For 10 crystals that contain yttrium, the band gap and formation energy were calculated with PBE. The calculations were run in Quantum ESPRESSO 7.5, and the results are collected in the table. Mean atomic masses are taken from the formulas and are not results of the calculations.

```
crystal	structure	mean atomic mass (u)	band gap (eV)	formation energy (eV/atom)
Y2Si3N4O3	P-42_1m	30.5	2.85	-2.09
YSc6N7	Immm	32.6	0.00	-1.87
LaYNi2Se6	P4/mmm	81.9	0.00	-0.79
YGaN2	R-3m	46.7	1.60	-0.76
YInN2	C2/m	57.9	0.41	-0.69
LaY3Al8	I-42d	51.8	0.00	-0.52
YVSi2	Pmc2_1	49.0	0.00	-0.40
LaY4Mg5	P4/mmm	61.6	0.00	-0.11
LaY	R3m	113.9	0.00	0.00
YZrHfTi	Cm	101.6	0.00	0.13
```

Of all crystals in the table, Y2Si3N4O3 has the lowest formation energy (-2.09 eV/atom) and YZrHfTi the highest (0.13 eV/atom). Crystals with a higher formation energy tend to have a higher mean atomic mass as well. An exception is found for YVSi2 and LaYNi2Se6: the formation energy of YVSi2 is higher (-0.40 eV/atom against -0.79 eV/atom), yet its mean atomic mass is lower (49.0 u against 81.9 u). Band gaps calculated with PBE are usually smaller than measured ones.